# Substitution energy and distance to the site's neighbours of germanium-doped crystals: calculated values

Below are the substitution energy and distance to the site's neighbours of 16 germanium-doped crystals, all calculated with PBEsol using the unnamed plane-wave code.

```
crystal      crystal structure                             defect  substitution energy (eV)  mean distance to neighbours (Å)
LaAlO3                    Imma         Ge-doped, cell of 40 atoms                      6.04                           1.8840
SrTiO3                  I4/mcm         Ge-doped, cell of 40 atoms                      4.38                           1.9111
GaBiTeO6                  P312         Ge-doped, cell of 54 atoms                      1.66                           1.9129
GaAgBrN                    R3m         Ge-doped, cell of 28 atoms                      1.27                           1.9145
Ta2O5                     C2/c         Ge-doped, cell of 28 atoms                      6.72                           1.9158
BeS                zinc blende         Ge-doped, cell of 54 atoms                      5.57                           2.2586
Hf2Ni2Si3                 Cmcm         Ge-doped, cell of 28 atoms                      0.52                           2.3615
LaRhSi                   P2_13         Ge-doped, cell of 24 atoms                      0.29                           2.3861
NiSi                     P2_13         Ge-doped, cell of 32 atoms                      0.66                           2.4550
InS                          –  Ge-doped, sheet, cell of 36 atoms                      1.43                           2.4910
Ga2In5As5P2                R3m         Ge-doped, cell of 42 atoms                      1.37                           2.5363
ZnS                zinc blende         Ge-doped, cell of 32 atoms                      2.25                           2.5576
TiNbAl2Ru4                R-3m         Ge-doped, cell of 32 atoms                      0.11                           2.6279
Ti5Ga4                P6_3/mcm         Ge-doped, cell of 36 atoms                     -0.74                           2.6749
Pd5SnP                  P4/mmm         Ge-doped, cell of 28 atoms                      0.62                           2.7843
Ca3SnO                   Pm-3m         Ge-doped, cell of 40 atoms                      0.40                           3.3352
```

In this set, Ge-doped Ca3SnO has the largest distance to the site's neighbours and Ge-doped LaAlO3 the smallest distance to the site's neighbours, with values of 3.3352 Å and 1.8840 Å. Where the substitution energy is higher, the distance to the site's neighbours is mostly smaller.

Against this trend, Ge-doped ZnS has a distance to the site's neighbours of 2.5576 Å, which is larger than the 2.3615 Å of Ge-doped Hf2Ni2Si3, although its substitution energy of 2.25 eV is higher than the 0.52 eV of Ge-doped Hf2Ni2Si3. I found a further exception in Ge-doped Ta2O5 and Ge-doped SrTiO3. The substitution energy of Ge-doped Ta2O5 is higher (6.72 eV versus 4.38 eV for Ge-doped SrTiO3), but its distance to the site's neighbours is larger than that of Ge-doped SrTiO3 (1.9158 Å versus 1.9111 Å).

I treat the defects as neutral and give their energies for atoms exchanged with the pure elements.